For 10 crystals that contain arsenic we computed the maximum zone-centre phonon frequency without LO shift, density and formation energy at the LDA level in VASP. The results are given in the following table. The mean atomic mass column is derived from the formula alone and is not part of the computed results.

| crystal | mean atomic mass (u) | max. phonon at Γ, no LO shift (cm⁻¹) | density (g/cm³) | formation energy (eV/atom) |
|---|---|---|---|---|
| CdHgAsI (R3m) | 128.7 | 210.1 | 6.72 | -0.24 |
| InAgAsI (R3m) | 106.1 | 224.3 | 5.92 | -0.26 |
| InAs (zinc blende) | 94.9 | 213.7 | 5.73 | -0.21 |
| AlIn2SbAs2 (Imm2) | 88.0 | 332.3 | 5.27 | -0.19 |
| Al2BiAs (P3m1) | 84.5 | 350.6 | 5.27 | -0.13 |
| AlTlAsP (Pmm2) | 84.3 | 406.9 | 5.77 | -0.16 |
| Ga2SbAs (P-4m2) | 84.0 | 243.9 | 5.60 | -0.18 |
| Al2Ga2InAs5 (R3m) | 68.3 | 370.8 | 4.87 | -0.34 |
| Mg2AsBr (R3m) | 50.9 | 338.9 | 3.09 | -0.81 |
| Li2As2C (I4/mmm) | 35.1 | 1065.9 | 2.30 | 0.29 |

On the whole, the mean atomic mass goes down as the maximum zone-centre phonon frequency without LO shift goes up: where the maximum zone-centre phonon frequency without LO shift is higher, the mean atomic mass is mostly lower. The trend does not hold for AlTlAsP and Mg2AsBr. The maximum zone-centre phonon frequency without LO shift is 406.9 cm⁻¹ for AlTlAsP and 338.9 cm⁻¹ for Mg2AsBr, while the mean atomic mass is 84.3 u for AlTlAsP, which is higher than the 50.9 u of Mg2AsBr. We see this again when comparing Al2BiAs with Ga2SbAs. The maximum zone-centre phonon frequency without LO shift is 350.6 cm⁻¹ for Al2BiAs and 243.9 cm⁻¹ for Ga2SbAs, and the mean atomic mass is 84.5 u and 84.0 u respectively, so Al2BiAs combines the higher maximum zone-centre phonon frequency without LO shift with the higher mean atomic mass of the two. Of all the crystals listed, Li2As2C has the highest maximum zone-centre phonon frequency without LO shift at 1065.9 cm⁻¹, while CdHgAsI has the lowest at 210.1 cm⁻¹. Not every crystal here is known to be makeable. Calculations like these cannot show that, and some exist only on paper.